## Computed values of Poisson's ratio, longitudinal speed of sound and shear modulus for crystals that contain nickel

Listed in the table are the Poisson's ratio, longitudinal speed of sound and shear modulus of 13 crystals that contain nickel, computed with PBE using the CP2K 2026.2 code.

| crystal | structure | Poisson's ratio | longitudinal speed of sound (km/s) | shear modulus (GPa) |
|---|---|---|---|---|
| Cs2NiPd2Se4 | Fmmm | 0.354 | 2.106 | 5.1 |
| GaCd2Ni3 | P4/mmm | 0.345 | 4.400 | 41.0 |
| TiNiGe | half-Heusler | 0.262 | 6.216 | 82.3 |
| LuNiSb | half-Heusler | 0.239 | 4.311 | 60.3 |
| TiNiSn | half-Heusler | 0.274 | 5.445 | 64.7 |
| LuNiBi | half-Heusler | 0.252 | 3.636 | 48.2 |
| Al3Ni | Cu3Au type | 0.355 | 6.213 | 35.5 |
| NiMo3 | Cu3Au type | 0.360 | 5.877 | 74.4 |
| Ni3PtSiGe3 | Pm | 0.307 | 4.929 | 60.4 |
| AlNi3 | Cu3Au type | 0.289 | 6.356 | 88.6 |
| NiPtAs4 | P2_1/c | 0.262 | 4.957 | 69.1 |
| TiNiSb | half-Heusler | 0.303 | 5.295 | 56.4 |
| Hf2NiRu | Heusler | 0.366 | 4.289 | 50.1 |

The longitudinal speed of sound is highest for AlNi3 (6.356 km/s) and lowest for Cs2NiPd2Se4 (2.106 km/s). Crystals with a higher longitudinal speed of sound tend to have a higher shear modulus as well, although the trend is not strict. Not every pair follows this pattern. Compare Al3Ni and LuNiSb: Al3Ni has the higher longitudinal speed of sound, 6.213 km/s to 4.311 km/s, and still its shear modulus, 35.5 GPa, is lower than the 60.3 GPa of LuNiSb. TiNiGe and Al3Ni have nearly the same longitudinal speed of sound, 6.216 km/s and 6.213 km/s, but clearly different values of shear modulus: 82.3 GPa and 35.5 GPa.